Crystals that contain fluorine: band gap and volume per atom

We calculated band gap and volume per atom for 7 crystals that contain fluorine with AM05, running VASP 6.6.1. The values follow. Mean atomic masses come from the formulas, not from the calculations.

| crystal | band gap (eV) | mean atomic mass (u) | volume per atom (Å³) |
|---|---|---|---|
| AlF3 (R-3c) | 7.8 | 21.0 | 11.44 |
| AgF (rock salt) | 0.0 | 63.4 | 14.83 |
| CaMg3F8 (Pm-3m) | 6.3 | 22.1 | 10.94 |
| LaH2F (P6/mmm) | 2.4 | 40.0 | 17.26 |
| KZnF3 (cubic perovskite) | 3.7 | 32.3 | 13.60 |
| Li2ClF (P4/mmm) | 6.6 | 17.1 | 13.00 |
| K2TiF6 (P-3m1) | 4.9 | 26.7 | 15.22 |

- Crystals with a larger band gap mostly have a smaller volume per atom.
- An exception is AlF3. Its band gap, 7.8 eV, is larger than that of CaMg3F8, 6.3 eV, but its volume per atom, 11.44 Å³, is larger than the 10.94 Å³ of CaMg3F8.
- Of all entries, LaH2F has the largest volume per atom (17.26 Å³) and CaMg3F8 the smallest (10.94 Å³).